### Calculated maximum shift of a host atom and outward shift of the neighbours for a set of point defects in crystals that contain tin

The table lists the maximum shift of a host atom and outward shift of the neighbours of 8 point defects in crystals that contain tin, calculated at the PET-OMat-S level with UPET 0.3.1.

| crystal | crystal structure | defect | max. shift of a host atom (Å) | mean outward shift of neighbours (Å) |
|---|---|---|---|---|
| SnC | P6_3mc | C vacancy (site 1 of 2), cell of 31 atoms | 0.016 | -0.01 |
| SnPbTe2 | R-3m | Sn-on-Pb antisite, cell of 28 atoms | 0.050 | -0.05 |
| Ti3Sn | Cu3Au type | Ti-on-Sn antisite, cell of 32 atoms | 0.073 | -0.07 |
| Si4SnC5 | I-4m2 | C vacancy (site 1 of 3), cell of 49 atoms | 0.078 | 0.07 |
| Hf2SiSnO8 | I-4m2 | Sn-on-Hf antisite (4-fold site), cell of 48 atoms | 0.106 | -0.03 |
| Si3Ge2Sn | P3m1 | Ge-on-Sn antisite, cell of 24 atoms | 0.137 | -0.12 |
| ZnSnSb2 | I-42d | Zn-on-Sn antisite, cell of 32 atoms | 0.182 | -0.18 |
| Si2Ge3Sn | P3m1 | Si-on-Sn antisite, cell of 24 atoms | 0.192 | -0.17 |

The data indicate an inverse tendency: where the outward shift of the neighbours is larger, the maximum shift of a host atom is mostly smaller. This tendency is not without exceptions. Although the C vacancy in Si4SnC5 has the larger outward shift of the neighbours (0.07 Å against -0.05 Å for the Sn-on-Pb antisite in SnPbTe2), its maximum shift of a host atom of 0.078 Å is larger than that of the Sn-on-Pb antisite in SnPbTe2, 0.050 Å. The largest outward shift of the neighbours in the table, 0.07 Å, belongs to the C vacancy in Si4SnC5, and the smallest, -0.18 Å, to the Zn-on-Sn antisite in ZnSnSb2.